A data brief on films with (11-20) faces: band gap and ionisation energy

We calculated the band gap and ionisation energy of 12 films with (11-20) faces with HSE06@PBE, using GPAW. The results are summarized in the table. All geometries had been relaxed with PBE prior to the calculations reported here.

```
crystal,crystal structure,film,band gap (eV),ionisation energy (eV)
Cs2PdC2(11-20),P-3m1,5.7 Å,1.74,2.4
Cs2O(11-20),R-3m,4.3 Å,1.96,3.2
Cs2HF(11-20),R-3m,4.4 Å,3.19,3.8
Cs3HBr2(11-20),P-6m2,9.8 Å,3.42,4.5
Al2InSb3(11-20),P3m1,4.5 Å,1.89,5.3
InP(11-20),wurtzite,4.2 Å,2.69,6.0
InAlN2(11-20),P3m1,6.7 Å,2.07,6.2
MgZnTe2(11-20),P3m1,4.5 Å,3.52,6.3
MgZnSe2(11-20),P3m1,8.3 Å,3.19,6.6
BN(11-20),wurtzite,3.8 Å,3.58,7.1
AlH3(11-20),R-3c,6.7 Å,3.34,7.2
RbClO3(11-20),R3m,12.1 Å,6.62,7.5
```

The ionisation energy is highest for RbClO3(11-20) and lowest for Cs2PdC2(11-20), with values of 7.5 eV and 2.4 eV. Crystals with a higher ionisation energy tend to have a larger band gap as well. One exception is InAlN2(11-20). Its ionisation energy of 6.2 eV is higher than the 4.5 eV of Cs3HBr2(11-20), but its band gap, 2.07 eV, is smaller than that of Cs3HBr2(11-20), 3.42 eV. The same kind of exception appears for Al2InSb3(11-20) and Cs2HF(11-20). Of the two, Al2InSb3(11-20) has the higher ionisation energy, 5.3 eV against 3.8 eV, but its band gap is smaller: 1.89 eV against 3.19 eV for Cs2HF(11-20).